### Crystals that contain manganese: volume per atom, net spin moment per atom, density and density of states near the Fermi level

Below are volume per atom, net spin moment per atom, density and density of states near the Fermi level of 11 crystals that contain manganese. All values come from PBE calculations in GPAW.

```json
[
  {"crystal": "TaNbMnMo3 (R3m)", "volume per atom (Å³)": 16.26, "net moment per atom (μB)": 0.29, "density (g/cm³)": 10.495, "DOS within 0.2 eV of the Fermi level (states/eV per atom)": 1.11},
  {"crystal": "Mn3Si (Cu3Au type)", "volume per atom (Å³)": 11.58, "net moment per atom (μB)": 1.24, "density (g/cm³)": 6.912, "DOS within 0.2 eV of the Fermi level (states/eV per atom)": 1.05},
  {"crystal": "Mn6AlBSb (P-6)", "volume per atom (Å³)": 12.58, "net moment per atom (μB)": 1.14, "density (g/cm³)": 7.173, "DOS within 0.2 eV of the Fermi level (states/eV per atom)": 0.99},
  {"crystal": "MnZnNiSn (P4mm)", "volume per atom (Å³)": 15.02, "net moment per atom (μB)": 0.83, "density (g/cm³)": 8.229, "DOS within 0.2 eV of the Fermi level (states/eV per atom)": 0.60},
  {"crystal": "MnSn2 (I4/mcm)", "volume per atom (Å³)": 19.72, "net moment per atom (μB)": 0.73, "density (g/cm³)": 8.207, "DOS within 0.2 eV of the Fermi level (states/eV per atom)": 0.55},
  {"crystal": "MnNiPI (P3m1)", "volume per atom (Å³)": 18.55, "net moment per atom (μB)": 0.76, "density (g/cm³)": 6.077, "DOS within 0.2 eV of the Fermi level (states/eV per atom)": 0.51},
  {"crystal": "MnCoS2 (R-3m)", "volume per atom (Å³)": 14.67, "net moment per atom (μB)": 1.43, "density (g/cm³)": 5.036, "DOS within 0.2 eV of the Fermi level (states/eV per atom)": 0.51},
  {"crystal": "Mn2CoPd (P4/mmm)", "volume per atom (Å³)": 13.52, "net moment per atom (μB)": 2.26, "density (g/cm³)": 8.452, "DOS within 0.2 eV of the Fermi level (states/eV per atom)": 0.50},
  {"crystal": "MnGaNiSn (F-43m)", "volume per atom (Å³)": 16.20, "net moment per atom (μB)": 0.95, "density (g/cm³)": 7.740, "DOS within 0.2 eV of the Fermi level (states/eV per atom)": 0.49},
  {"crystal": "LiMnAs (P4/nmm)", "volume per atom (Å³)": 14.98, "net moment per atom (μB)": 0.54, "density (g/cm³)": 5.055, "DOS within 0.2 eV of the Fermi level (states/eV per atom)": 0.46},
  {"crystal": "MnZnO2 (I4_1/amd)", "volume per atom (Å³)": 10.75, "net moment per atom (μB)": 1.24, "density (g/cm³)": 5.880, "DOS within 0.2 eV of the Fermi level (states/eV per atom)": 0.08}
]
```

The net spin moment per atom ranges from 0.29 μB for TaNbMnMo3 to 2.26 μB for Mn2CoPd. Where the volume per atom is larger, the net spin moment per atom is mostly smaller.

Against this tendency, Mn2CoPd has a larger volume per atom than MnZnO2 (13.52 Å³ against 10.75 Å³) and still a larger net spin moment per atom (2.26 μB against 1.24 μB). MnSn2 is a further exception: its volume per atom is larger than that of TaNbMnMo3 (19.72 Å³ against 16.26 Å³), yet its net spin moment per atom is larger (0.73 μB against 0.29 μB). Calculations of this kind do not show whether all of these crystals can be made, and some exist only on paper.